Computed electron affinity and ionisation energy of films with (110) faces

Below are electron affinity and ionisation energy of 13 films with (110) faces. They come from RPBE calculations run in SIESTA 5.4.2. Before these calculations, the structures had been relaxed with PBEsol.

```
crystal         crystal structure                   film  electron affinity (eV)  ionisation energy (eV)
CoMoSi(110)          half-Heusler                  7.8 Å                    4.36                   4.392
TiO2(110)                    C2/m                 10.7 Å                    4.29                   7.063
ReMoTe2S2(110)               Imm2                 10.0 Å                    4.25                   4.453
SiO2(110)                       –  9 Å, O at the surface                    4.17                   7.594
BN(110)               zinc blende                 14.0 Å                    4.02                   6.560
CuBr(110)             zinc blende                  7.9 Å                    3.75                   5.317
ScPO4(110)               I4_1/amd                  9.3 Å                    3.42                   7.613
Si3Ge2(110)                  C2/m        7.7 Å, H-capped                    3.16                   4.764
AlN(110)              zinc blende                 10.8 Å                    2.78                   5.435
YSc2N3(110)                I4/mmm                  6.9 Å                    2.56                   2.690
ScN(110)                rock salt                  9.5 Å                    2.36                   2.788
ZrHfO4(110)                I4_1/a                  3.6 Å                    2.12                   5.851
BaZnF4(110)                Cmc2_1                  8.0 Å                    0.66                   5.979
```

Of all entries, CoMoSi(110) has the largest electron affinity (4.36 eV). BaZnF4(110) has the smallest (0.66 eV). Knowing the electron affinity of a crystal here says little about its ionisation energy. The electron affinity hardly separates CoMoSi(110) (4.36 eV) from TiO2(110) (4.29 eV). The ionisation energy does, at 4.392 eV and 7.063 eV.